Table of minimum direct gap, electron affinity, surface energy and ionisation energy for a set of films that contain nitrogen

We ran PBE calculations in SIESTA for 10 films that contain nitrogen. The table gives the resulting minimum direct gap, electron affinity, surface energy and ionisation energy for each of them.

```
crystal         crystal structure   film  minimum direct gap (eV)  electron affinity (eV)  surface energy (J/m²)  ionisation energy (eV)
Ge2N2O(110)                  Imm2  5.9 Å                      1.8                    4.91                    1.4                     6.3
InN(11-20)               wurtzite  9.0 Å                      0.5                    4.87                    1.3                     5.3
BN(110)               zinc blende  9.0 Å                      2.7                    4.38                    3.1                     6.7
ZnSiN2(11-20)                 R3m  4.6 Å                      1.4                    4.36                    1.5                     5.4
Ga3AsPN(11-20)               P3m1  5.6 Å                      0.9                    4.25                    0.5                     5.0
InAlN2(010)                Pmc2_1  5.8 Å                      1.5                    3.78                    1.4                     5.0
GaInAsN(11-20)               P3m1  3.8 Å                      1.9                    3.52                    0.4                     5.3
Ga2PN(11-20)                  R3m  3.6 Å                      2.4                    3.13                    0.4                     5.5
YScInN3(010)                 Imm2  7.1 Å                      1.4                    2.50                    1.0                     3.7
ScN(110)                rock salt  6.4 Å                      1.1                    2.18                    2.6                     3.1
```

The largest electron affinity belongs to Ge2N2O(110) and the smallest electron affinity to ScN(110), with 4.91 eV and 2.18 eV respectively. As a rule, though not without exceptions, a crystal with a higher ionisation energy in this table also has a larger electron affinity. Compare Ga2PN(11-20) with Ga3AsPN(11-20): the ionisation energy is higher for Ga2PN(11-20) (5.5 eV against 5.0 eV), while the electron affinity is smaller (3.13 eV against 4.25 eV).